This exercise uses calculated data for 10 crystals of three elements. The table gives effective hole mass and band gap, obtained with LDA in SIESTA. Before these calculations, all structures had been relaxed with rev-vdW-DF2.

| crystal | hole mass (mₑ) | band gap (eV) |
|---|---|---|
| ScB5N6 (Cm) | 2.0 | 2.93 |
| AlB5N6 (Cm) | 1.0 | 2.52 |
| MgPbO2 (P4mm) | 1.3 | 1.45 |
| B6AsN5 (R32) | 0.4 | 1.42 |
| WMoO6 (Pmn2_1) | 1.7 | 1.09 |
| CrWO6 (P2_1/m) | 1.7 | 1.00 |
| W2Te3Se (C2/m) | 1.5 | 0.76 |
| WMo3Te8 (Imm2) | 1.4 | 0.73 |
| CdNi2Br6 (C2/m) | 1.4 | 0.52 |
| Ni2BrCl3 (C2/m) | 1.1 | 0.33 |

Now we compare the effective hole mass with the band gap. In this table, no clear relation between them can be seen. For ScB5N6 the effective hole mass is 2.0 mₑ, the largest value in the table. For B6AsN5 it is 0.4 mₑ, the smallest value.